### Crystals that contain germanium: density, formation energy and volume per atom

Calculated values (optPBE-vdW, VASP) of the density, formation energy and volume per atom are listed for 7 crystals that contain germanium. No calculation is needed for the mean atomic mass, which follows from the formula.

\begin{tabular}{lrrrrr}
\hline
crystal & structure & density (g/cm³) & formation energy (eV/atom) & mean atomic mass (u) & volume per atom (Å³) \\
\hline
ZnAu2GeTe4 & I-4 & 6.9 & -0.11 & 130.3 & 31.44 \\
ZnAgAuGeTe4 & I-4 & 6.2 & -0.13 & 119.2 & 31.68 \\
ZnAg2GeTe4 & I-4 & 5.6 & -0.16 & 108.0 & 31.91 \\
ZnCu2GeTe4 & I-4 & 5.6 & -0.18 & 96.9 & 28.61 \\
Ru2SiGe & P3m1 & 9.3 & -0.31 & 75.7 & 13.53 \\
ScGe2BiS5 & R3m & 4.3 & -0.83 & 62.2 & 23.95 \\
GeO2 & C2/m & 5.7 & -1.75 & 34.9 & 10.24 \\
\hline
\end{tabular}

- Volume per atom: maximum 31.91 Å³ (ZnAg2GeTe4), minimum 10.24 Å³ (GeO2).
- Volume per atom and formation energy mostly rise together: a larger volume per atom usually means a higher formation energy.
- An exception: the volume per atom of ZnAg2GeTe4 is larger than that of ZnAu2GeTe4 (31.91 Å³ against 31.44 Å³), but its formation energy is lower (-0.16 eV/atom against -0.11 eV/atom).